This page collects the calculated minimum direct gap and effective electron mass of 10 crystals with the wurtzite structure, obtained with mBJ in VASP. Before these calculations, the crystal structures had been relaxed with PBEsol.

| crystal | minimum direct gap (eV) | electron mass (mₑ) |
|---|---|---|
| BN | 9.67 | 0.438 |
| AlN | 5.35 | 0.337 |
| ZnS | 3.89 | 0.270 |
| BP | 3.59 | 0.364 |
| GaN | 3.12 | 0.242 |
| ZnSe | 2.92 | 0.195 |
| BAs | 2.75 | 0.327 |
| CdS | 2.74 | 0.251 |
| CdSe | 2.02 | 0.173 |
| InP | 1.71 | 0.128 |

On the whole, the minimum direct gap is larger where the effective electron mass is larger. One exception is BAs compared with GaN: a larger effective electron mass (0.327 mₑ against 0.242 mₑ), but a smaller minimum direct gap (2.75 eV against 3.12 eV). A further exception: with 0.251 mₑ against 0.195 mₑ, CdS has a larger effective electron mass than ZnSe, yet a smaller minimum direct gap (2.74 eV against 2.92 eV). With one element replaced by the next in its group, the effective electron mass goes down each time: BN 0.438 mₑ, BP 0.364 mₑ, BAs 0.327 mₑ. The effective electron mass averages 0.376 mₑ among the 3 crystals that contain boron and 0.228 mₑ among the rest. At 0.438 mₑ, the effective electron mass of BN is the largest in the table. At 0.128 mₑ, that of InP is the smallest.